**Band gap, volume per atom, electronic permittivity and birefringence of crystals that contain calcium**

The calculations used PBE in VASP and cover 8 crystals that contain calcium. For each, the table gives the band gap, volume per atom, electronic permittivity and birefringence. Measured volumes are usually slightly smaller than those from PBE. The densities reported here are thus expected to be slightly too low.

| crystal | structure | band gap (eV) | volume per atom (Å³) | electronic relative permittivity | birefringence, extraordinary less ordinary index |
|---|---|---|---|---|---|
| Ca4S3O | Pm-3m | 2.2 | 21.3 | 4.87 | 0.000 |
| Ca3PF3 | Pm-3m | 2.3 | 21.3 | 3.52 | 0.000 |
| CaZnF4 | P4/mmm | 4.1 | 12.4 | 2.53 | -0.006 |
| Cs2Ca2BrCl5 | I4/mmm | 5.0 | 33.6 | 2.75 | 0.007 |
| Ca3PbF8 | Pm-3m | 5.1 | 15.0 | 2.53 | 0.000 |
| CaCl2 | rutile | 5.3 | 29.2 | 2.74 | 0.030 |
| CaSnF6 | R-3 | 5.4 | 18.5 | 1.93 | 0.003 |
| KCaF3 | cubic perovskite | 6.1 | 18.0 | 2.02 | 0.000 |

In most cases, the crystals with the higher birefringence also have the larger volume per atom. CaSnF6 and Ca4S3O run against this tendency. CaSnF6 has the higher birefringence of the two (0.003 against 0.000), yet its volume per atom is smaller (18.5 Å³ against 21.3 Å³). Averaged over the 5 crystals that contain fluorine, the volume per atom is 17.0 Å³, against 28.0 Å³ for the rest.